Densities of states near the Fermi level across a set of crystals of three elements

For this report, 7 crystals of three elements were studied. Their densities of states near the Fermi level, as calculated with LDA in VASP 6.6.1, are shown in the table. A separate method, PBEsol, was used to relax the crystal structures before these calculations were made. Unlike the other columns, the mean atomic mass was not calculated in the runs but simply worked out from the formula.

```
crystal   structure  mean atomic mass (u)  DOS within 0.2 eV of the Fermi level (states/eV per atom)
MnWB8          P2/m                  32.5                                                      0.202
Al3CoCu        P3m1                  40.7                                                      0.276
NbWO5          Amm2                  51.0                                                      0.449
ZrNb4N5        R-3m                  53.3                                                      0.432
HfNiSi2      Pmn2_1                  73.3                                                      0.294
CuAu3Si4       P2/m                  95.8                                                      0.347
BaMn2Sb2     I4/mmm                  98.1                                                      1.077
```

- Among these crystals, the density of states near the Fermi level is highest for BaMn2Sb2 (1.077 states/eV per atom) and lowest for MnWB8 (0.202 states/eV per atom).
- Crystals with a higher density of states near the Fermi level mostly have a higher mean atomic mass as well, although this is a tendency and not a strict rule.
- An exception is NbWO5: its density of states near the Fermi level is higher than that of HfNiSi2 (0.449 states/eV per atom against 0.294 states/eV per atom), yet its mean atomic mass is lower (51.0 u against 73.3 u).